## Films that contain carbon: electron affinity and minimum direct gap

Below, 12 films that contain carbon are listed together with their electron affinity and minimum direct gap. All values were obtained from calculations with HSE06@PBE in GPAW 26.7.0. The geometries were taken from an earlier relaxation with PBE.

| crystal | crystal structure | film | electron affinity (eV) | minimum direct gap (eV) |
|---|---|---|---|---|
| Si5PbC6(10-10) | P31m | 4.8 Å | 5.0 | 1.254 |
| SiSnC2(11-20) | R3m | 6.7 Å | 4.3 | 1.212 |
| Ag2CO3(001) | P2_1/m | 5.0 Å | 4.0 | 3.218 |
| MgC2(001) | I4/mmm | 8.4 Å | 3.7 | 4.121 |
| Al2CS(11-20) | R3m | 6.9 Å | 3.4 | 2.041 |
| HfSiC2(11-20) | R3m | 9.9 Å | 2.6 | 1.694 |
| SrHfCO(11-20) | R3m | 6.9 Å | 1.8 | 1.554 |
| KCaCO3F(11-20) | P-6m2 | 12.9 Å | 1.5 | 5.631 |
| NaC(110) | I4_1/acd | 12.0 Å | 1.4 | 4.427 |
| Cs2C2SN2O(100) | – | 8 Å, O at the surface | 0.9 | 5.209 |
| Li2CO3(001) | C2/c | 8.7 Å | 0.8 | 6.876 |
| NaLiC2(100) | Imm2 | 8.1 Å | 0.8 | 4.844 |

Crystals with a larger electron affinity tend to have a smaller minimum direct gap. The tendency is not followed by Ag2CO3(001) and SrHfCO(11-20). Although the electron affinity of Ag2CO3(001) is larger (4.0 eV against 1.8 eV), its minimum direct gap is larger than that of SrHfCO(11-20) (3.218 eV against 1.554 eV). MgC2(001) and HfSiC2(11-20) constitute a further case that runs counter to the tendency. The electron affinity is larger for MgC2(001), at 3.7 eV versus 2.6 eV, whereas the minimum direct gap is larger for MgC2(001) (4.121 eV) than for HfSiC2(11-20) (1.694 eV). Among the crystals listed, Li2CO3(001) has the largest minimum direct gap, at 6.876 eV, and SiSnC2(11-20) the smallest, at 1.212 eV. A mean minimum direct gap of 1.387 eV is found for the 3 crystals that contain silicon. The others average 4.213 eV.